Tabulated band gap and density of crystals of space group Pbam

This table collects the band gap and density of 14 crystals of space group Pbam. Each value was calculated in GPAW with PBEsol.

| crystal | band gap (eV) | density (g/cm³) |
|---|---|---|
| Se | 0.00 | 5.9 |
| Sc2Pt3Si2 | 0.00 | 11.0 |
| Al3Pt5 | 0.00 | 15.2 |
| Ta2Se5 | 0.19 | 6.4 |
| Nb2Pd3Se8 | 0.44 | 6.6 |
| Ta2Pt3Se8 | 0.53 | 9.0 |
| Ta2S5 | 0.55 | 4.8 |
| Cs2HgTe2 | 1.79 | 5.1 |
| Cs2HgS2 | 2.23 | 4.9 |
| Zn2SiO4 | 2.31 | 5.8 |
| Ca2SnO4 | 2.86 | 4.8 |
| Mg2SnO4 | 2.92 | 4.9 |
| Ta2O5 | 2.92 | 6.0 |
| Na2CdCl4 | 3.65 | 3.1 |

For most pairs of crystals, the one with the larger band gap has the lower density. The comparison of Ta2O5 with Ta2S5 departs from the trend: the band gap is 2.92 eV for Ta2O5 and 0.55 eV for Ta2S5, but the density is 6.0 g/cm³ and 4.8 g/cm³, so Ta2O5 has the higher value. Likewise, Ta2Pt3Se8 has a larger band gap than Se (0.53 eV versus 0.00 eV), while its density is higher, at 9.0 g/cm³ against 5.9 g/cm³.